### A table of longitudinal speed of sound, lattice parameter a and elastic constant C11 for crystals of space group Fm-3m that contain nitrogen

This table collects calculated values for 7 crystals of space group Fm-3m that contain nitrogen. The properties shown are longitudinal speed of sound, lattice parameter a and elastic constant C11, and every value comes from r2SCAN calculations in VASP.

| crystal | longitudinal speed of sound (km/s) | a (Å) | C11 (GPa) |
|---|---|---|---|
| Sr6BiSbN2 | 4.47 | 10.4244 | 106 |
| Sr6BiAsN2 | 4.57 | 10.3302 | 111 |
| Sr6BiPN2 | 4.69 | 10.2959 | 114 |
| Ca6SiSnN2 | 6.10 | 9.6910 | 102 |
| Ca6SiBiN2 | 5.78 | 9.6845 | 123 |
| Ca6AuSiN2 | 5.53 | 9.6160 | 113 |
| Ca6SiGeN2 | 6.49 | 9.5958 | 110 |

- There is a tendency in the table: where the lattice parameter a is larger, the longitudinal speed of sound is usually lower. It is a tendency, not a strict law, so some crystals may not follow it.
- Ca6SiSnN2 does not follow this pattern. Its lattice parameter a of 9.6910 Å is larger than the 9.6160 Å of Ca6AuSiN2, yet its longitudinal speed of sound, 6.10 km/s, is higher than that of Ca6AuSiN2 (5.53 km/s).
- Among these crystals, the lattice parameter a is largest for Sr6BiSbN2, where it reaches 10.4244 Å. It is smallest for Ca6SiGeN2, at 9.5958 Å.